**Computed density of states near the Fermi level, volume per atom and density for a set of crystals of space group Imm2**

Using Quantum ESPRESSO at the PBEsol level, we calculated the density of states near the Fermi level, volume per atom and density of 7 crystals of space group Imm2. The results are tabulated below. Note on the mean atomic mass: it follows from the composition and is not an output of the calculations.

```
crystal    DOS within 0.2 eV of the Fermi level (states/eV per atom)  volume per atom (Å³)  density (g/cm³)  mean atomic mass (u)
Ta3WN4                                                           0.3                  10.5            15.51                 97.84
TiVMoN3                                                          0.6                   9.2             7.11                 39.46
Sc3CoB2C2                                                        0.6                  11.6             4.29                 29.93
HfTiW2Mo2                                                        0.5                  17.2            12.66                130.99
FeCoNi                                                           1.1                  10.7             8.99                 57.82
Zr2VCN2                                                          0.5                  11.1             6.85                 45.57
Al3CoCu3                                                         0.4                  12.4             6.34                 47.22
```

As a rule, though not in every case, the density is higher where the mean atomic mass is higher. The tendency does not hold for Al3CoCu3 and TiVMoN3. The mean atomic mass is 47.22 u for Al3CoCu3 and 39.46 u for TiVMoN3, while the density is 6.34 g/cm³ and 7.11 g/cm³ respectively, so the density of Al3CoCu3 is lower.

Density is the mean atomic mass divided by the volume per atom, so Al3CoCu3 can be less dense than TiVMoN3 despite its heavier atoms. Each atom of Al3CoCu3 occupies 12.4 Å³, compared with 9.2 Å³ for TiVMoN3. The 3 crystals that contain cobalt have a mean density of 6.54 g/cm³, compared with 10.53 g/cm³ for the rest.